## Computed formation energy and effective hole mass of crystals that contain silicon

This page collects the formation energy and effective hole mass of 19 crystals that contain silicon, as calculated with r2SCAN in the unnamed code.

| crystal | formation energy (eV/atom) | hole mass (mₑ) |
|---|---|---|
| SiO2 (rutile) | -2.879 | 1.25 |
| Ti2SiGeO8 (Immm) | -2.795 | 1.68 |
| Sr3TaIn3Si2O14 (P321) | -2.773 | 4.02 |
| HfZn2SiO6 (R3) | -2.570 | 3.00 |
| Si3SnO8 (R3m) | -2.517 | 2.18 |
| TiCd2SiO6 (Fm-3m) | -2.263 | 1.38 |
| Zn4Si3GeO12 (R3) | -2.115 | 2.09 |
| Cs3La3Si2Cl4 (Cc) | -1.447 | 1.95 |
| Y2Si2S7 (C2/m) | -1.387 | 0.97 |
| Li2ZnSiSe2S2 (C2) | -1.066 | 1.15 |
| Li2HgSiSe4 (Aem2) | -0.836 | 0.97 |
| Cd2SiGeN4 (I-4) | -0.407 | 1.09 |
| ZrSi7C8 (Pm) | -0.234 | 1.10 |
| Fe8Si7Ge (R3) | -0.202 | 3.60 |
| Ag2SiTe3 (Cmc2_1) | -0.101 | 0.52 |
| Si9Ge2Sn (Cm) | 0.051 | 0.20 |
| Si2Ge3Sn (Cm) | 0.061 | 0.11 |
| Si7GeSn2 (Cm) | 0.089 | 0.17 |
| Si9Ge2Sn (Fmm2) | 0.153 | 0.24 |

Sr3TaIn3Si2O14 has the largest effective hole mass in the table, at 4.02 mₑ, while Si2Ge3Sn has the smallest effective hole mass, at 0.11 mₑ. There is a general tendency here: where the effective hole mass is larger, the formation energy is usually lower.

This does not hold for Fe8Si7Ge and SiO2. The effective hole mass of Fe8Si7Ge is larger (3.60 mₑ against 1.25 mₑ), but its formation energy of -0.202 eV/atom is higher than the -2.879 eV/atom of SiO2. Taking only the 7 crystals that contain oxygen, the mean effective hole mass is 2.23 mₑ. For the others it is 1.01 mₑ.